Comparing volumes per atom across crystals of space group Cmcm

For 11 crystals of space group Cmcm, we worked out the volumes per atom. The method was PET-OMat-S, and the program was UPET. The table shows the values. The mean atomic mass is fixed by the formula. The calculations do not change it.

```
crystal  mean atomic mass (u)  volume per atom (Å³)
VPO4                       24                 11.32
Au2Pd                     167                 16.98
CuSeO4                     34                 12.70
InCl                       75                 31.17
NiC                        35                  8.26
LaAl                       83                 29.43
SrNiO2                     45                 14.29
LiH2BrO                    21                 12.89
Fe3B                       45                  9.72
MgSeO4                     28                 12.76
LiTaO3                     47                 14.34
```

InCl has the largest volume per atom in the table, at 31.17 Å³. NiC has the smallest volume per atom, at 8.26 Å³. Crystals with a larger volume per atom mostly have a higher mean atomic mass as well. This is a trend, not a strict rule. An exception is LiH2BrO. Its volume per atom is larger than that of NiC, at 12.89 Å³ against 8.26 Å³. Its mean atomic mass is lower, though, at 21 u against 35 u.